## Effective electron mass and effective hole mass of crystals that contain indium

The table lists the effective electron mass and effective hole mass of 15 crystals that contain indium, calculated with GLLB-SC in GPAW. Each structure had first been relaxed with r2SCAN.

| crystal | electron mass (mₑ) | hole mass (mₑ) |
|---|---|---|
| K3InF6 (Fm-3m) | 0.77 | 1.58 |
| InBO3 (R-3c) | 0.46 | 1.56 |
| GaInSeS (Pmn2_1) | 0.44 | 0.80 |
| InCuO2 (R-3m) | 0.43 | 2.87 |
| InS (Pnnm) | 0.39 | 0.61 |
| Al3InAs2P2 (Pmm2) | 0.31 | 0.32 |
| Al2GaInP4 (Pm) | 0.29 | 0.44 |
| InBr (Cmcm) | 0.26 | 0.35 |
| InAlN2 (Pca2_1) | 0.22 | 0.84 |
| AlGaIn2P4 (P-4m2) | 0.16 | 0.26 |
| GaInCdSe4 (I-4) | 0.15 | 0.35 |
| Al2InAs2P (I-4m2) | 0.15 | 0.26 |
| AlGa2In3P6 (Pm) | 0.14 | 0.28 |
| AlIn3AsP3 (P3m1) | 0.10 | 0.22 |
| Ga2In2AsP3 (Amm2) | 0.09 | 0.18 |

The effective hole mass and the effective electron mass broadly move together: crystals with a larger effective hole mass generally have a larger effective electron mass. InAlN2 and Al3InAs2P2 run against this: InAlN2 has the larger effective hole mass (0.84 mₑ against 0.32 mₑ), yet its effective electron mass is smaller, 0.22 mₑ against 0.31 mₑ. InCuO2 has the largest effective hole mass (2.87 mₑ), while Ga2In2AsP3 has the smallest effective hole mass (0.18 mₑ). K3InF6 (1.58 mₑ) and InBO3 (1.56 mₑ) differ little in effective hole mass. Their effective electron mass, however, is 0.77 mₑ and 0.46 mₑ respectively.